## Calculated formation energy, density and volume per atom of crystals that contain rhodium

The formation energy, density and volume per atom listed here for 15 crystals that contain rhodium are calculated values (PBEsol, the unnamed code). The mean atomic mass is not a calculated result but follows from the formula.

\begin{tabular}{lrrrrr}
\hline
crystal & structure & formation energy (eV/atom) & mean atomic mass (u) & density (g/cm³) & volume per atom (Å³) \\
\hline
Mg2MnNi4RhC2 & I4/mmm & -0.163 & 47 & 6.904 & 11.190 \\
RhSb2 & P2\_1/c & -0.479 & 115 & 8.852 & 21.662 \\
Sr3ZrRhO7 & I4mm & -2.554 & 47 & 5.705 & 13.802 \\
In3Rh & Cu3Au type & 0.038 & 112 & 9.568 & 19.410 \\
TaAl5Rh4 & P4/mmm & -0.912 & 73 & 8.777 & 13.763 \\
Al3Rh & Cu3Au type & -0.490 & 46 & 5.381 & 14.182 \\
RhP2 & P2\_1/c & -0.755 & 55 & 6.165 & 14.802 \\
AlAgRhRu & F-43m & -0.039 & 85 & 9.889 & 14.224 \\
Na2LiRh3O6 & C2/m & -1.196 & 38 & 6.149 & 10.299 \\
Ag4Rh & I4/m & 0.160 & 107 & 11.128 & 15.948 \\
Cu2Rh & CdI2 type & 0.051 & 77 & 10.394 & 12.248 \\
Na2LiLu3Rh3Sb3 & Imm2 & -0.641 & 104 & 9.598 & 18.048 \\
Rh2B & Pnnm & -0.265 & 72 & 10.212 & 11.742 \\
CoCu2Ag2Rh3 & P1 & 0.220 & 89 & 10.911 & 13.517 \\
NbNi2Rh & P4/mmm & -0.394 & 78 & 10.211 & 12.734 \\
\hline
\end{tabular}

In this table, a higher formation energy usually comes with a higher density. The tendency fails for Mg2MnNi4RhC2 compared with Na2LiLu3Rh3Sb3. Its formation energy is higher (-0.163 eV/atom against -0.641 eV/atom), but its density is lower (6.904 g/cm³ against 9.598 g/cm³). Averaged over the 3 crystals that contain silver, the formation energy is 0.114 eV/atom, against -0.647 eV/atom for the rest. No crystal in the table exceeds CoCu2Ag2Rh3 in formation energy (0.220 eV/atom), and none falls below Sr3ZrRhO7 (-2.554 eV/atom).